Entries: 10 crystals of the Cu3Au type. For each, lattice parameter a, minimum optical phonon frequency and maximum zone-centre phonon frequency without LO shift as calculated with PBE (VASP 6.6.1).

```
crystal  a (Å)  min. optical phonon at Γ (cm⁻¹)  max. phonon at Γ, no LO shift (cm⁻¹)
Nb3Si     4.07                           201.10                                   279
Mg3Zr     4.46                           191.15                                   262
TiCo3     3.60                           176.32                                   283
Co3W      3.59                           150.11                                   253
AlMo3     3.96                           142.97                                   328
Ce3Sn     4.80                            88.40                                   126
LaIn3     4.79                            69.48                                   135
La3Pb     5.09                            69.44                                   100
ZnCd3     4.38                            53.48                                   121
La3Al     4.98                            32.88                                   141
```

- Where the maximum zone-centre phonon frequency without LO shift is higher, the lattice parameter a is mostly smaller.
- Counterexample: maximum zone-centre phonon frequency without LO shift of La3Al is higher than that of ZnCd3 (141 cm⁻¹, 121 cm⁻¹), yet the lattice parameter a of La3Al is larger (4.98 Å, 4.38 Å).
- 3 crystals contain lanthanum. Their mean lattice parameter a is 4.95 Å, against 4.12 Å for the rest.
- Of all entries, La3Pb has the largest lattice parameter a and Co3W the smallest (5.09 Å and 3.59 Å).